The data set covers 9 crystals of space group P6_3/mmc. For each crystal it gives formation energy, mean nearest-neighbour distance and density, calculated with MS0 using VASP.

```
crystal,formation energy (eV/atom),mean nearest-neighbour distance (Å),density (g/cm³)
LiScO2,-3.078,1.8404,2.8
CaCuP,-0.861,2.5675,4.0
RbScO2,-2.615,2.2603,4.0
CuScO2,-2.554,1.9057,4.5
CaCuAs,-0.843,2.6396,4.9
CaCuSb,-0.705,2.7888,5.3
Zr2GaC,-0.790,2.4671,6.5
ScAuO2,-2.388,2.0535,8.1
Hf2GaC,-0.779,2.4180,11.4
```

The formation energies mostly follow the densities. A crystal with a higher density usually has a higher formation energy. ScAuO2 and CaCuAs run against this tendency. The density of ScAuO2 is higher, at 8.1 g/cm³ against 4.9 g/cm³. Yet its formation energy is lower, at −2.388 eV/atom against −0.843 eV/atom. The density ranges from 2.8 g/cm³ for LiScO2 to 11.4 g/cm³ for Hf2GaC. In CaCuP 4.0 g/cm³, CaCuAs 4.9 g/cm³, CaCuSb 5.3 g/cm³, one element goes down its group of the periodic table. The density increases steadily along the series.